## Exercise: band gap and mean nearest-neighbour distance across single layers that contain oxygen

The table below lists the calculated band gap and mean nearest-neighbour distance of 15 single layers that contain oxygen, obtained with LDA in CP2K 2026.2.

```
crystal    band gap (eV)  mean nearest-neighbour distance (Å)
CuSnO2               0.0                               1.9881
TiClO                0.0                               2.1041
TiBrO                0.0                               2.1776
CuGeO2               0.0                               1.9362
CdO                  0.0                               2.2489
MoSO                 0.0                               2.2284
CuO                  0.0                               1.9158
ScBCO                0.3                               1.8048
GaFeCl2O2            0.5                               2.0410
Tl2O                 0.6                               2.5015
ZrTiSeSO4            0.7                               1.9765
AlBCO                1.3                               1.6888
CdSn3O4              1.4                               2.1501
ZnSn3O4              2.6                               2.0689
MgPbO2               2.9                               2.0667
```

Similar mean nearest-neighbour distance does not guarantee similar band gap, as TiBrO (2.1776 Å, 0.0 eV) and CdSn3O4 (2.1501 Å, 1.4 eV) show. Comparing mean nearest-neighbour distance with band gap row by row, no consistent pattern appears. Among the crystals, 3 contain copper. Their mean band gap is 0.0 eV, while that of the others is 0.9 eV.